## Computed values for antimony-doped crystals: maximum gap near the Fermi level and substitution energy

The table covers 12 antimony-doped crystals. Its columns give the maximum gap near the Fermi level and substitution energy, as calculated with rev-vdW-DF2 in Quantum ESPRESSO 7.5.

```
crystal	crystal structure	defect	max. gap near the Fermi level (eV)	substitution energy (eV)
WMo3Te5Se3	P3m1	Sb-doped, cell of 36 atoms	0.21	1.551
W2Te3S	P3m1	Sb-doped, cell of 24 atoms	0.22	2.084
GeBi2Te4	R3m	Sb-doped, cell of 28 atoms	0.30	0.250
ZrSe2	CdI2 type	Sb-doped, cell of 27 atoms	0.30	3.973
PbSe	Cmcm	Sb-doped, cell of 24 atoms	0.42	1.903
W2Te2SeS	P3m1	Sb-doped, cell of 24 atoms	0.45	0.864
Mo2Te3Se	P3m1	Sb-doped, cell of 24 atoms	0.46	1.463
WMoTe2Se2	P-6m2	Sb-doped, cell of 24 atoms	0.52	1.573
WTeSe	P-6m2	Sb-doped, cell of 24 atoms	0.62	1.810
W3MoSe8	P-6m2	Sb-doped, cell of 36 atoms	0.74	2.179
SiSn2S4	P2_1/c	Sb-doped, cell of 28 atoms	1.09	1.450
CdH2O2	P-3m1	Sb-doped, cell of 45 atoms	1.38	1.502
```

- Sb-doped ZrSe2 has the highest substitution energy in the table (3.973 eV). The lowest belongs to Sb-doped GeBi2Te4 (0.250 eV).
- In this table, the substitution energy and the maximum gap near the Fermi level show no clear relation.
- Averaged over the 7 crystals that contain tellurium, the substitution energy is 1.371 eV. Averaged over the others, it is 2.201 eV.
- The substitution energy is almost equal for Sb-doped Mo2Te3Se (1.463 eV) and Sb-doped SiSn2S4 (1.450 eV). The maximum gap near the Fermi level is not: 0.46 eV against 1.09 eV.

The defects are neutral. Their energies are for atoms exchanged with the pure elements.